### Calculated minimum direct gap and electron affinity of films with (110) faces

All minimum direct gap and electron affinity values for the 9 films with (110) faces below were calculated in VASP 6.6.1 at the MS2 level. Before these calculations, all structures were relaxed with r2SCAN.

| crystal | crystal structure | film | minimum direct gap (eV) | electron affinity (eV) |
|---|---|---|---|---|
| Na2Se(110) | antifluorite | 9.7 Å | 2.6 | 2.2 |
| CaSe(110) | rock salt | 10.4 Å | 2.1 | 2.3 |
| Ta2O5(110) | C2/c | 9.1 Å | 3.2 | 3.5 |
| NbBiO4(110) | Cmc2_1 | 11.3 Å | 2.9 | 3.7 |
| InSb(110) | zinc blende | 9.2 Å | 0.9 | 3.9 |
| CdSe(110) | zinc blende | 11.0 Å | 1.5 | 4.3 |
| HgTe(110) | zinc blende | 11.5 Å | 0.4 | 4.5 |
| InN(110) | zinc blende | 10.6 Å | 0.5 | 4.8 |
| HfSnS4(110) | Imma | 10.4 Å | 1.4 | 5.0 |

The minimum direct gap and the electron affinity tend to move in opposite directions: where the minimum direct gap is larger, the electron affinity is mostly smaller. This is not without exceptions. Ta2O5(110), whose minimum direct gap of 3.2 eV is larger than that of Na2Se(110) (2.6 eV), has an electron affinity of 3.5 eV, which is larger than the 2.2 eV of Na2Se(110). The minimum direct gap ranges from 0.4 eV for HgTe(110) up to 3.2 eV for Ta2O5(110).